For 9 films with (100) faces that contain phosphorus, surface energy and mean nearest-neighbour distance were calculated with PET-OMat-S in UPET and are tabulated below.

| crystal | crystal structure | film | surface energy (J/m²) | mean nearest-neighbour distance (Å) |
|---|---|---|---|---|
| In2AsP(100) | Pmn2_1 | 4.3 Å | 0.413 | 2.5527 |
| CeIr2P2(100) | P4/nmm | 8.2 Å | 1.134 | 2.4878 |
| Ga5As2P3(100) | C2 | 13.1 Å | 0.984 | 2.4264 |
| Al3In2AsP4(100) | Imm2 | 6.0 Å | 0.748 | 2.4145 |
| Al3As2P(100) | I-4m2 | 7.9 Å | 0.748 | 2.4054 |
| ZrCoP2(100) | P4/nmm | 5.4 Å | 1.582 | 2.3775 |
| Ga3As2P(100) | Imm2 | 3.9 Å | 0.478 | 2.3668 |
| Cr2AsP(100) | Pmn2_1 | 6.2 Å | 1.544 | 2.3597 |
| GaPSe4(100) | I-4 | 9.0 Å | 0.247 | 2.2609 |

With 2.5527 Å, In2AsP(100) tops the table in mean nearest-neighbour distance. At the bottom is GaPSe4(100), with 2.2609 Å. No clear link between the mean nearest-neighbour distance and the surface energy appears here. Similar mean nearest-neighbour distance, different surface energy: Ga3As2P(100) has 2.3668 Å and 0.478 J/m², Cr2AsP(100) has 2.3597 Å and 1.544 J/m².